# Calculated maximum zone-centre phonon frequency without LO shift and lattice parameter a for crystals of the CsCl type

The table lists 18 crystals of the CsCl type with their maximum zone-centre phonon frequency without LO shift and lattice parameter a. I calculated all values with MEAM in LAMMPS 22 Jul 2025.

```
crystal  max. phonon at Γ, no LO shift (cm⁻¹)   a (Å)
AlFe                                      235  2.9192
TiPt                                      262  3.1800
YMg                                       159  3.7614
CoPt                                      302  2.9753
LiMg                                      275  3.4070
AlNi                                      307  2.8771
ZrCu                                      183  3.2587
MnCo                                      227  2.8343
MnNi                                      311  2.8586
TiCo                                      307  2.9214
AlCo                                      301  2.8590
TiNi                                      234  2.9676
CuPd                                      176  2.9399
FeCo                                      287  2.8587
NiPd                                      274  2.9684
AlPt                                      353  3.0386
FePd                                      244  2.9727
FeNi                                      253  2.8534
```

There is no evident trend connecting the lattice parameter a with the maximum zone-centre phonon frequency without LO shift in these data. For the 3 entries that contain platinum, the mean maximum zone-centre phonon frequency without LO shift comes to 306 cm⁻¹. For the others it is 252 cm⁻¹. CoPt and CuPd have nearly the same lattice parameter a (2.9753 Å and 2.9399 Å), but clearly different maximum zone-centre phonon frequencies without LO shift: 302 cm⁻¹ and 176 cm⁻¹. The highest maximum zone-centre phonon frequency without LO shift in the table belongs to AlPt, at 353 cm⁻¹, and the lowest to YMg, at 159 cm⁻¹.